For 8 crystals that contain potassium, the table gives minimum direct gap and formation energy as calculated with r2SCAN in VASP. The mean atomic mass needs no calculation of the crystal, since the formula fixes it.

```
crystal           minimum direct gap (eV)  mean atomic mass (u)  formation energy (eV/atom)
KLiCdTe2 (I-4m2)                      1.9                  82.7                       −1.02
KNaI2 (R-3m)                          4.5                  79.0                       −1.70
KLaHf2O6 (Pmm2)                       4.3                  63.1                       −3.65
KAgF2 (P-3m1)                         2.4                  46.2                       −1.99
RbKS3 (Cmc2_1)                        1.7                  44.1                       −0.98
Rb2KScF6 (I4/m)                       7.6                  36.9                       −3.58
K2O (rutile)                          1.0                  31.4                       −1.12
KNa2InF6 (Fm-3m)                      5.5                  31.4                       −2.74
```

Looking at the minimum direct gap alone, the range runs from 1.0 eV for K2O to 7.6 eV for Rb2KScF6. In most cases, the minimum direct gap is smaller where the formation energy is higher. Compare KNa2InF6 with KLaHf2O6: KNa2InF6 has the higher formation energy, −2.74 eV/atom against −3.65 eV/atom, and still its minimum direct gap (5.5 eV) is larger than that of KLaHf2O6 (4.3 eV). A clear contrast appears between KLaHf2O6 and Rb2KScF6: nearly equal in formation energy (−3.65 eV/atom, −3.58 eV/atom), they differ in minimum direct gap (4.3 eV, 7.6 eV). Taking the 3 crystals that contain fluorine as one group, their mean minimum direct gap is 5.2 eV, against 2.7 eV for the rest.